# Computed density and volume per atom for crystals that contain silicon

The following table gives calculated density and volume per atom for 10 crystals that contain silicon. The calculations used PET-OMat-S+D3(BJ) and were carried out in UPET.

\begin{tabular}{lrr}
\hline
crystal & density (g/cm³) & volume per atom (Å³) \\
\hline
WSi2 (P6\_422) & 10.07 & 13.2 \\
Hf3SiO8 (P2/m) & 8.42 & 11.4 \\
Cu2HgSiTe4 (I-4) & 6.53 & 27.5 \\
SiGe3O8 (P2/m) & 5.65 & 9.2 \\
Si4SnC5 (R3m) & 4.26 & 11.3 \\
GeSiC2 (P-6m2) & 3.64 & 14.2 \\
SiGeP2 (Cm) & 3.46 & 19.5 \\
TiSi4C5 (R3m) & 3.39 & 10.8 \\
SiO2 (P6\_3/mmc) & 1.94 & 17.2 \\
SiH3F (P2\_1/c) & 1.24 & 13.4 \\
\hline
\end{tabular}

In this table, density and volume per atom show no clear relation to each other. Density follows directly from two numbers, the mean atomic mass and the volume per atom, as their ratio. Using u and Å³, the ratio times 1.6605 is the density in g/cm³.